Using the unnamed code and r2SCAN, we determined the maximum atomic spin moments of 10 crystals of space group Pm. The table summarizes these results. Prior to these calculations, the structures were relaxed with PBE. The mean atomic mass in the table was obtained directly from the formula and not from the calculations.

```
crystal,max. spin moment of an atom (μB),mean atomic mass (u)
Co8Si7Ge,0.6,46.3
FeCo3Ni2P4,1.0,47.4
Co8Si3Ge,1.2,52.4
Co3NiSiGe,1.2,56.0
Co3PdSiGe,1.3,64.0
Co3PtSiGe,1.4,78.8
Co3IrSiGe,1.5,78.3
HfTa3Mn2Sb2,3.0,134.3
Hf2Ta3MnSb2,3.1,149.8
SrEuO2,6.7,67.9
```

In general, a larger maximum atomic spin moment went together with a higher mean atomic mass, although not in every case. The comparison of SrEuO2 with Co3PtSiGe ran counter to this: a maximum atomic spin moment of 6.7 μB against 1.4 μB came with a mean atomic mass of 67.9 u against 78.8 u, so the mean atomic mass of SrEuO2 was lower.